Computed electron affinity and minimum direct gap for films with (110) faces

This table covers 8 films with (110) faces. For each crystal it gives the electron affinity and minimum direct gap. The values come from calculations with PBEsol in CP2K. The crystal structures were relaxed beforehand with r2SCAN.

| crystal | crystal structure | film | electron affinity (eV) | minimum direct gap (eV) |
|---|---|---|---|---|
| TiNiGe(110) | half-Heusler | 11.9 Å | 4.05 | 0.20 |
| Zn2CdO3(110) | I4/mmm | 6.7 Å | 4.80 | 0.83 |
| AlAs(110) | zinc blende | 16.1 Å | 4.40 | 1.45 |
| Sr2HfSiO6(110) | Fm-3m | 5.5 Å | 3.27 | 1.57 |
| TlPbI3(110) | Cmcm | 17.5 Å | 3.73 | 2.21 |
| Li2SiO3(110) | Cmc2_1 | 4.7 Å | 1.75 | 3.86 |
| HfO2(110) | I4_1/amd | 5.6 Å | 2.80 | 3.94 |
| CsKF2(110) | P4/mmm | 8.6 Å | 0.68 | 4.55 |

The minimum direct gap ranges from 0.20 eV for TiNiGe(110) to 4.55 eV for CsKF2(110). Crystals with a larger electron affinity mostly have a smaller minimum direct gap. Compare Zn2CdO3(110) with TiNiGe(110). Zn2CdO3(110) has an electron affinity of 4.80 eV, TiNiGe(110) one of 4.05 eV. Still, Zn2CdO3(110) has a larger minimum direct gap, with 0.83 eV against 0.20 eV.